The table below holds calculated values of elastic constant C33, elastic constant C12, longitudinal speed of sound and maximum zone-centre phonon frequency without LO shift for 10 crystals that contain ruthenium. All of them come from PET-OMat-S runs in UPET.

| crystal | C33 (GPa) | C12 (GPa) | longitudinal speed of sound (km/s) | max. phonon at Γ, no LO shift (cm⁻¹) |
|---|---|---|---|---|
| Y4MgScRu2 (R-3m) | 86 | 61 | 3.8 | 251 |
| Hf2NiRu (P4/mmm) | 215 | 111 | 4.3 | 179 |
| Co3Cu5Ru2 (P-6m2) | 288 | 117 | 5.3 | 275 |
| Al3CoNiRu (P3m1) | 349 | 118 | 6.6 | 368 |
| HgRu2Si (P4/mmm) | 218 | 124 | 4.7 | 315 |
| TiAlNiRu (P4mm) | 309 | 127 | 6.4 | 390 |
| Ti2TaAlRu4 (P4/mmm) | 386 | 152 | 6.0 | 358 |
| Ga2PtRu (P4/mmm) | 301 | 161 | 4.6 | 234 |
| Sc3HfRu8 (R3m) | 303 | 165 | 5.3 | 292 |
| RuWSi (P-62m) | 372 | 175 | 5.8 | 428 |

The table shows a tendency for the longitudinal speed of sound to increase with the maximum zone-centre phonon frequency without LO shift. RuWSi and Al3CoNiRu go against this tendency: RuWSi has the higher maximum zone-centre phonon frequency without LO shift (428 cm⁻¹ against 368 cm⁻¹), yet its longitudinal speed of sound is lower (5.8 km/s against 6.6 km/s). RuWSi has the highest maximum zone-centre phonon frequency without LO shift in the table, 428 cm⁻¹, and Hf2NiRu the lowest, 179 cm⁻¹.